The table below gives the maximum atomic spin moment and maximum gap near the Fermi level of 7 point defects in crystals that contain phosphorus. All values were obtained from LAK calculations carried out in VASP. Prior to these calculations, all structures were relaxed with PBE.

| crystal | crystal structure | defect | max. spin moment of an atom (μB) | max. gap near the Fermi level (eV) |
|---|---|---|---|---|
| Ga2In3As2P3 | R3m | In vacancy (next to 4 P), cell of 29 atoms | 0.333 | 0.343 |
| Al3B2P5 | Imm2 | S-doped, cell of 30 atoms | 0.296 | 0.915 |
| Al2AsP | P-4m2 | Al-on-As antisite, cell of 32 atoms | 0.190 | 0.513 |
| Li3PO4 | Pmn2_1 | Si-doped, cell of 32 atoms | 0.222 | 6.270 |
| InTlP2S7 | C2 | 25% Ge | 0.326 | 1.243 |
| ZrP2O7 | Pa-3 | Cl-doped, cell of 40 atoms | 0.282 | 2.785 |
| Al2Ga3InP6 | P3m1 | P vacancy (site 3 of 6), cell of 35 atoms | 0.159 | 0.287 |

The largest maximum gap near the Fermi level in the table is that of Si-doped Li3PO4 (6.270 eV), and the smallest is that of the P vacancy in Al2Ga3InP6 (0.287 eV). For the crystals in the table, the maximum atomic spin moment and the maximum gap near the Fermi level appear to be unrelated. Of the crystals in the table, 3 contain aluminium. Their mean maximum gap near the Fermi level is 0.572 eV, whereas the remaining crystals average 2.660 eV.